The table lists electron affinity, mean nearest-neighbour distance and ionisation energy for 14 films that contain silicon. All values were calculated with r2SCAN in VASP.

```
crystal          crystal structure    film  electron affinity (eV)  mean nearest-neighbour distance (Å)  ionisation energy (eV)
V2SiS2N2(11-20)              P-6m2   6.0 Å                    5.55                                1.952                    5.66
Mg2Si(311)            antifluorite  17.2 Å                    3.72                                2.636                    3.84
MgSiO3(11-20)                  R3c   9.7 Å                    2.41                                1.731                    6.76
HfSiO4(110)               I4_1/amd   4.6 Å                    3.61                                1.721                    8.18
TiSiO4(100)                   C2/m   4.4 Å                    4.29                                1.785                    6.22
Cu2SiO4(101)                 I-42m   3.9 Å                    6.67                                1.688                    6.98
Si2N2O(110)                 Cmc2_1   4.7 Å                    3.05                                1.627                    7.00
SnSiO4(010)                   Cmmm   9.7 Å                    5.29                                1.844                    7.26
SiC(100)                      Pmma   9.0 Å                    4.09                                1.766                    4.42
SiN2(001)                     Pa-3  11.1 Å                    2.25                                1.604                    6.11
SiO2(0001)                  P3_221  10.9 Å                    4.24                                1.589                    8.69
SiGeO4(001)                     C2  12.7 Å                    4.70                                1.638                    8.36
MgSiN2(010)                 Pna2_1  12.9 Å                    2.11                                1.795                    5.65
HfSiSe(100)                 P4/nmm   7.2 Å                    4.60                                2.599                    4.75
```

Of all the crystals here, Mg2Si(311) has the largest mean nearest-neighbour distance. Its value is 2.636 Å. The smallest mean nearest-neighbour distance is that of SiO2(0001), 1.589 Å. There is a tendency here. Crystals with a higher ionisation energy mostly show a smaller mean nearest-neighbour distance. Not every crystal fits. SnSiO4(010) has a higher ionisation energy than SiN2(001) (7.26 eV against 6.11 eV), but a larger mean nearest-neighbour distance (1.844 Å against 1.604 Å).